This table collects calculated density and mean nearest-neighbour distance for 19 crystals that contain platinum. The method throughout is PET-OMat-S, and the program is UPET. The mean atomic mass is not a result of the calculations. It follows directly from the chemical formula.

```
crystal       structure  density (g/cm³)  mean atomic mass (u)  mean nearest-neighbour distance (Å)
Al3Cu2Pt         P4/mmm              8.0                 67.19                               2.6221
Zr3HfPt4Ge4       P-43m             10.6                126.92                               2.6773
TaPt3              Pmmn             20.0                191.55                               2.7958
Co4PdPt            R-3m             10.9                 89.54                               2.2858
Pt7Ir              Cmmm             20.9                194.72                               2.7718
AgPt          CsCl type             15.1                151.48                               2.7860
NiPtGe2              Pm             10.8                 99.76                               2.4381
Fe2Ni3PdPt2        Pmm2             12.5                 98.04                               2.5898
Nb3AlPtMo3         Pmm2              9.9                 98.58                               2.6011
Mn4Ni7Pt5          Cmm2             12.9                100.38                               2.5744
GaPt12GeSn2      I4/mmm             17.6                170.05                               2.7937
Co2NiPtB4            Pm             10.0                 51.86                               1.9791
Ni3Pt3Si2          Pmmm             13.2                102.19                               2.5883
TiPtSiGe         Pmn2_1              8.8                 85.92                               2.5661
Ni2PtSi            Pmm2             11.6                 85.14                               2.4288
Mn4Co3Pt         P4/mmm              9.8                 73.95                               2.5143
Ni2Pt3Ir5            Cm             19.4                166.37                               2.6394
MnFe4Co2Pt       P4/mmm             10.1                 73.91                               2.4649
Ni2PdPtSiGe3         Pm              9.3                 83.11                               2.4034
```

The density and the mean atomic mass tend to go together here. Where the density is higher, the mean atomic mass is mostly higher as well. Compare Fe2Ni3PdPt2 with Zr3HfPt4Ge4: the density of Fe2Ni3PdPt2 is higher (12.5 g/cm³ against 10.6 g/cm³), while its mean atomic mass is lower (98.04 u against 126.92 u). This runs against the tendency. Zr3HfPt4Ge4 has heavier atoms than Fe2Ni3PdPt2 and is still less dense. The larger volume per atom of Zr3HfPt4Ge4, 19.8 Å³ compared with 13.0 Å³, accounts for this, since density is mean atomic mass divided by volume per atom. Among these crystals the density is highest for Pt7Ir and lowest for Al3Cu2Pt, with values of 20.9 g/cm³ and 8.0 g/cm³.